**Minimum direct gaps of crystals that contain oxygen**

For 18 crystals that contain oxygen, we calculated the minimum direct gaps with B3LYP, using VASP, and collect the results here. The structures had been relaxed beforehand with r2SCAN. No calculation is needed for the mean atomic mass, which the formula fixes.

| crystal | mean atomic mass (u) | minimum direct gap (eV) |
|---|---|---|
| AgSbO3 (R-3) | 55.53 | 2.074 |
| BaTi2SnO7 (Imma) | 42.16 | 2.983 |
| Ba3Sr5Ti8O24 (P4/mmm) | 40.43 | 3.518 |
| YNbO4 (P-4m2) | 40.97 | 3.802 |
| ZrTi2Pb3O9 (Pm) | 63.50 | 3.859 |
| ZrTi3O8 (Immm) | 30.23 | 3.929 |
| InGe3H3O6 (R3m) | 33.21 | 3.988 |
| HfPbO3 (cubic perovskite) | 86.74 | 3.996 |
| TiO2 (I4_1/amd) | 26.62 | 4.139 |
| TiSnPb2O6 (R3m) | 67.70 | 4.236 |
| GaSnBO4 (Pnma) | 37.61 | 4.592 |
| Y2VPO8 (I-4m2) | 32.31 | 4.869 |
| CaHgC2O6 (R-3) | 36.07 | 4.919 |
| Si3SnO8 (Pmmm) | 27.58 | 5.470 |
| Zr2HfTiO8 (I-42m) | 44.73 | 5.547 |
| La2TaNbO8 (C2) | 56.64 | 5.846 |
| HfO2 (P4_2/nmc) | 70.16 | 6.708 |
| SiO2 (P6_222) | 20.03 | 7.956 |

For these crystals, knowing the minimum direct gap says little about the mean atomic mass. Compare ZrTi3O8 and HfPbO3. Their minimum direct gaps are close, 3.929 eV and 3.996 eV, yet their mean atomic masses are 30.23 u and 86.74 u.

Some of these crystals exist only on paper, and calculations like these cannot tell which ones can be made.